## Computed mean nearest-neighbour distance and energy above the bulk of selected sheets that contain bromine

For each of 10 sheets that contain bromine, the table records the mean nearest-neighbour distance and energy above the bulk as calculated with PET-MAD-S 1.6+D3(BJ) in UPET.

```
crystal             form  mean nearest-neighbour distance (Å)  energy above the bulk (J/m²)
MoPBr           2 layers                               2.4816                          0.58
WAsBr           2 layers                               2.5616                          0.50
Sn2BrN      single layer                               2.3826                          0.33
Zn2PBr      single layer                               2.3536                          0.31
NbAlAs2Br2      2 layers                               2.4967                          0.39
TiBrN       single layer                               2.1982                          0.28
InBr3       single layer                               2.6915                          0.21
MoAsBr          2 layers                               2.5567                          0.57
As4P3Br3    single layer                               2.4769                          0.26
MgZnBr4     single layer                               2.6298                          0.23
```

In this table the highest energy above the bulk belongs to MoPBr (0.58 J/m²) and the lowest to InBr3 (0.21 J/m²). The energy above the bulk and the mean nearest-neighbour distance show no clear relation in this table.